# Results for crystals of space group Immm: degree of spin polarisation near the Fermi level, maximum atomic spin moment and Fermi velocity

This table holds calculated degree of spin polarisation near the Fermi level, maximum atomic spin moment and Fermi velocity for 6 crystals of space group Immm. The method was PBE, run in GPAW 26.7.0. The structures used here come from an earlier relaxation with PBEsol. The mean atomic mass is not a calculated result. It follows from the formula.

| crystal | degree of spin polarisation (%) | max. spin moment of an atom (μB) | mean atomic mass (u) | mean Fermi velocity (×10⁵ m/s) |
|---|---|---|---|---|
| CoRu3 | 21.3 | 0.962 | 90.5 | 2.8 |
| Fe2Pd | 67.6 | 2.733 | 72.7 | 3.3 |
| Ni2Pt | 70.3 | 0.742 | 104.2 | 2.8 |
| Ni2Au | 74.2 | 0.519 | 104.8 | 2.3 |
| Co2Pd | 75.6 | 1.799 | 74.8 | 2.9 |
| Ni2Pd | 80.7 | 0.752 | 74.6 | 2.5 |

Crystals with a larger maximum atomic spin moment mostly have a higher Fermi velocity as well. Check Ni2Pd and Ni2Pt for yourself. Ni2Pd has the larger maximum atomic spin moment (0.752 μB, against 0.742 μB for Ni2Pt), yet its Fermi velocity (2.5 ×10⁵ m/s) is lower than that of Ni2Pt (2.8 ×10⁵ m/s). Averaged over the 3 crystals that contain nickel, the maximum atomic spin moment is 0.671 μB. Averaged over the others, it is 1.831 μB.